The values in the table are the elastic constant C12, shear modulus and mean nearest-neighbour distance of 7 crystals of three elements, each calculated with LDA in CP2K.

| crystal | C12 (GPa) | shear modulus (GPa) | mean nearest-neighbour distance (Å) |
|---|---|---|---|
| GaInN2 (P-4m2) | 67.7 | 76.46 | 2.005 |
| Si2SnC (I-42d) | 65.3 | 81.12 | 2.086 |
| TlAgSe2 (I-42d) | 50.4 | 13.70 | 2.597 |
| ZnGeSb2 (I-42d) | 41.4 | 30.94 | 2.599 |
| Al3As2P (I-4m2) | 31.0 | 44.94 | 2.400 |
| Sc3BBi (Pm-3m) | 30.6 | 70.60 | 2.476 |
| In2PBr (R3m) | 24.1 | 9.99 | 2.674 |

The shear modulus and the mean nearest-neighbour distance tended to move in opposite directions in this table. A counterexample came from Si2SnC and GaInN2: with 81.12 GPa the shear modulus of Si2SnC was higher than the 76.46 GPa of GaInN2, but its mean nearest-neighbour distance of 2.086 Å was larger than 2.005 Å. The largest mean nearest-neighbour distance belonged to In2PBr (2.674 Å), the smallest to GaInN2 (2.005 Å).